Crystals of space group P6_3/mmc: density and volume per atom

The table lists density and volume per atom for 12 crystals of space group P6_3/mmc, calculated with LDA in VASP 6.6.1. The mean atomic mass is not calculated but follows from the formula.

| crystal | density (g/cm³) | volume per atom (Å³) | mean atomic mass (u) |
|---|---|---|---|
| Os | 22.91 | 13.79 | 190.23 |
| PbS | 6.51 | 30.49 | 119.63 |
| Tc | 11.68 | 13.79 | 97.00 |
| CuI | 6.04 | 26.17 | 95.22 |
| ZrAl2 | 4.74 | 16.94 | 48.40 |
| Ti3Be | 4.55 | 13.91 | 38.15 |
| Ti2CS | 4.91 | 11.83 | 34.95 |
| KF | 2.29 | 21.05 | 29.05 |
| Mg | 1.88 | 21.48 | 24.30 |
| NaF | 2.52 | 13.84 | 20.99 |
| LiF | 2.48 | 8.68 | 12.97 |
| Be | 1.98 | 7.56 | 9.01 |

The density is highest for Os (22.91 g/cm³) and lowest for Mg (1.88 g/cm³). Crystals with a higher density mostly have a higher mean atomic mass. The trend does not hold for NaF and KF. NaF has the higher density, 2.52 g/cm³ against 2.29 g/cm³, but its mean atomic mass is lower, 20.99 u against 29.05 u. Although its atoms are heavier, KF is the less dense of the two. Its volume per atom, 21.05 Å³ against 13.84 Å³ for NaF, accounts for this.